Calculated shear modulus, longitudinal speed of sound, Debye temperature and volume per atom of crystals that contain tellurium

This table collects our PET-OMAD-S results for the shear modulus, longitudinal speed of sound, Debye temperature and volume per atom of 10 crystals that contain tellurium. We run all calculations in UPET 0.3.1.

| crystal | structure | shear modulus (GPa) | longitudinal speed of sound (km/s) | elastic Debye temperature (K) | volume per atom (Å³) |
|---|---|---|---|---|---|
| Hg5Te4Se | R3m | 11 | 2.693 | 125 | 33.464 |
| Cd4Te3Se | Amm2 | 14 | 3.238 | 160 | 32.669 |
| MgZnCdTe3 | P6_3mc | 15 | 3.420 | 179 | 31.828 |
| Hg3TeSeS | Imm2 | 11 | 2.840 | 131 | 29.458 |
| Zn2Cd4Te4SeS | C2 | 16 | 3.480 | 183 | 29.330 |
| GeSn2Te3Se | Cm | 18 | 3.076 | 181 | 28.893 |
| HgTe | NiAs type | 5 | 2.442 | 82 | 27.535 |
| GeSnTeSe | P4/mmm | 24 | 3.738 | 220 | 26.459 |
| Zn4Te2SeS | Amm2 | 26 | 4.138 | 255 | 24.249 |
| Zn3TeS2 | I-4m2 | 28 | 4.581 | 287 | 21.945 |

Crystals with a higher Debye temperature mostly have a higher shear modulus as well. The tendency does not hold for Zn2Cd4Te4SeS and GeSn2Te3Se. Although Zn2Cd4Te4SeS has the higher Debye temperature of the two, 183 K against 181 K, its shear modulus of 16 GPa is lower than the 18 GPa of GeSn2Te3Se. Averaged over the 3 crystals that contain mercury, the Debye temperature is 113 K, against 209 K for the remaining crystals.